For 9 crystals of space group Cmmm that contain oxygen, the densities given below were calculated at the PBE level using the unnamed code. The mean atomic mass requires no calculation beyond the formula and is given for reference.

```
crystal    mean atomic mass (u)  density (g/cm³)
Na2Al2O                      23             1.31
NiO5                         23             3.34
Ti3SnO8                      33             4.85
SiGeO4                       27             5.14
SnO                          67             5.48
SrZr2SnO6                    48             5.68
Nb2Si2O                      52             6.08
TiSn3O8                      44             6.08
GeSn3O8                      46             6.51
```

In general, the density is higher where the mean atomic mass is higher, although the trend is not strict. SnO and GeSn3O8 run against this tendency. The mean atomic mass of SnO is higher (67 u against 46 u), yet its density is lower (5.48 g/cm³ against 6.51 g/cm³). Although the atoms of SnO are heavier, it is the less dense of the two. This follows entirely from the volume per atom, which is 20.4 Å³ for SnO against 11.8 Å³ for GeSn3O8. Among the crystals listed, GeSn3O8 has the highest density (6.51 g/cm³) and Na2Al2O the lowest (1.31 g/cm³). Of the crystals listed, 5 contain tin. Their mean density is 5.72 g/cm³, while that of the others is 3.97 g/cm³.